# Results for crystals of space group Cm that contain carbon: volumes per atom

For 15 crystals of space group Cm that contain carbon, we calculated the volumes per atom with PET-OMAD-S, using UPET. The results are collected in the table. You do not need a calculation for the mean atomic mass: it is determined by the formula alone.

| crystal | mean atomic mass (u) | volume per atom (Å³) |
|---|---|---|
| SiC3 | 16.03 | 8.38 |
| V2W2BC3 | 64.55 | 9.32 |
| Ti3Mo5CN7 | 45.84 | 9.76 |
| Ta3Nb3CN5 | 75.30 | 10.50 |
| Zr2Nb3C2N3 | 52.72 | 11.29 |
| TiSiC2 | 24.99 | 11.62 |
| ZrHfCN | 73.93 | 12.03 |
| Ta3NbCN3 | 86.22 | 13.14 |
| Si2GeSn3C6 | 46.42 | 13.34 |
| Si3GeSnC3 | 38.95 | 13.77 |
| Si4GeSnPbC5 | 47.58 | 13.78 |
| TaSi3Ge2C2 | 54.31 | 14.17 |
| Si2GeC | 35.20 | 15.05 |
| SiGe2C | 46.34 | 17.31 |
| Ge11C | 67.58 | 20.71 |

Of all crystals in the table, Ge11C has the largest volume per atom (20.71 Å³), and SiC3 has the smallest volume per atom (8.38 Å³). If you sort the crystals by volume per atom, the mean atomic mass column shows no clear pattern. Ta3NbCN3 (volume per atom 13.14 Å³, mean atomic mass 86.22 u) and Si2GeSn3C6 (volume per atom 13.34 Å³, mean atomic mass 46.42 u) show that two crystals with nearly equal volume per atom can differ clearly in mean atomic mass.